### Entropy at 298 K and lattice parameter c across crystals of space group I-42m that contain arsenic

For each of 9 crystals of space group I-42m that contain arsenic, we calculated the entropy at 298 K and lattice parameter c with PBEsol, using VASP 6.6.1.

| crystal | entropy at 298 K (J/(K·mol of atoms)) | c (Å) |
|---|---|---|
| In4SbAs3 | 40.8 | 12.3841 |
| AlIn3As4 | 36.5 | 11.9541 |
| AlGa2InAs4 | 33.5 | 11.5597 |
| Na4Mg3ZnAs4 | 34.8 | 14.2228 |
| GaAl3As4 | 29.3 | 11.3562 |
| Al4SbAs3 | 29.4 | 11.5872 |
| Ga4SbAs3 | 34.8 | 11.5346 |
| Na4MgZn3As4 | 36.3 | 14.1516 |
| In4AsP3 | 34.2 | 11.8598 |

GaAl3As4 and In4SbAs3 mark the lower and upper limits of the entropy at 298 K, with 29.3 J/(K·mol of atoms) and 40.8 J/(K·mol of atoms) respectively. On the whole, the larger the lattice parameter c, the higher the entropy at 298 K. The trend has exceptions. Na4Mg3ZnAs4 has a larger lattice parameter c than AlIn3As4 (14.2228 Å against 11.9541 Å), yet its entropy at 298 K, 34.8 J/(K·mol of atoms), is lower than that of AlIn3As4, 36.5 J/(K·mol of atoms). The tendency fails for Al4SbAs3 and Ga4SbAs3 as well. Although Al4SbAs3 is the one with the larger lattice parameter c, at 11.5872 Å versus 11.5346 Å, its entropy at 298 K of 29.4 J/(K·mol of atoms) is lower than the 34.8 J/(K·mol of atoms) of Ga4SbAs3. Down the group, the entropy at 298 K rises at each step: Al4SbAs3 29.4 J/(K·mol of atoms), Ga4SbAs3 34.8 J/(K·mol of atoms), In4SbAs3 40.8 J/(K·mol of atoms). If we split the table into crystals that contain aluminium and those that do not, the 4 in the first group have a mean entropy at 298 K of 32.2 J/(K·mol of atoms) and the rest a mean of 36.2 J/(K·mol of atoms).